## Table of density and band gap for crystals that contain magnesium

Below are density and band gap for 12 crystals that contain magnesium. They come from calculations with PBE, carried out in Quantum ESPRESSO 7.5. It should be kept in mind that calculations like these do not show which of the crystals can be made. Some have so far been described only on paper.

\begin{tabular}{lrr}
\hline
crystal & density (g/cm³) & band gap (eV) \\
\hline
MgS (rock salt) & 2.6 & 2.758 \\
Mg5ZnS6 (Cmmm) & 3.0 & 1.348 \\
SrMg2 (P6\_3/mmc) & 2.4 & 0.000 \\
Mg2SiO4 (spinel) & 3.5 & 4.797 \\
MgMnO3 (cubic perovskite) & 4.2 & 0.000 \\
MgSb2O6 (P4\_2/mnm) & 5.7 & 1.002 \\
MgFeO2 (Pmmm) & 4.7 & 0.000 \\
MgZnSi2O6 (P2/m) & 4.1 & 3.170 \\
BaMg2As2 (P-3m1) & 4.1 & 1.093 \\
Mg2Zn2AgAu (P-6m2) & 7.6 & 0.000 \\
MgSc (CsCl type) & 2.5 & 0.000 \\
Mg2Pb3Se2S3 (R3m) & 6.3 & 0.365 \\
\hline
\end{tabular}

Sorting by band gap does not bring the densities into any recognisable order.